Crystals that contain barium: calculated volume per atom and density

For 11 crystals that contain barium, the volume per atom and density were obtained from PBEsol calculations in VASP and are collected in the following table. No calculation is involved in the mean atomic mass, which is fixed by the formula of each compound.

| crystal | mean atomic mass (u) | volume per atom (Å³) | density (g/cm³) |
|---|---|---|---|
| Ba2OsTeO6 (I4/m) | 69 | 14.33 | 7.98 |
| Ba4ZrHf3O12 (P4/mcc) | 68 | 14.42 | 7.88 |
| BaO (NiAs type) | 77 | 20.39 | 6.24 |
| BaTiO3 (P1) | 47 | 12.94 | 5.99 |
| Ba3Sr5Ti8O24 (P2) | 40 | 12.12 | 5.54 |
| Ba2IBrF2 (P4mm) | 87 | 26.78 | 5.37 |
| BaS (P4/nmm) | 85 | 27.77 | 5.06 |
| Ba2TiO4 (P4/mmm) | 55 | 20.99 | 4.37 |
| BaSi2 (CdI2 type) | 64 | 24.66 | 4.34 |
| BaMg2N2 (I4/mcm) | 43 | 17.75 | 4.00 |
| BaBe (WC type) | 73 | 34.50 | 3.52 |

The largest volume per atom in the table is found for BaBe (34.50 Å³), and the smallest for Ba3Sr5Ti8O24 (12.12 Å³). Crystals with a higher mean atomic mass tend to have a larger volume per atom as well. An exception is found for Ba2OsTeO6 and Ba2TiO4. The mean atomic mass of Ba2OsTeO6 is higher (69 u against 55 u), yet its volume per atom is smaller (14.33 Å³ against 20.99 Å³). The 6 crystals that contain oxygen have a mean volume per atom of 15.87 Å³, compared with 26.29 Å³ for the others.

The synthesizability of these crystals cannot be inferred from calculations of this kind, and a number of them exist only on paper.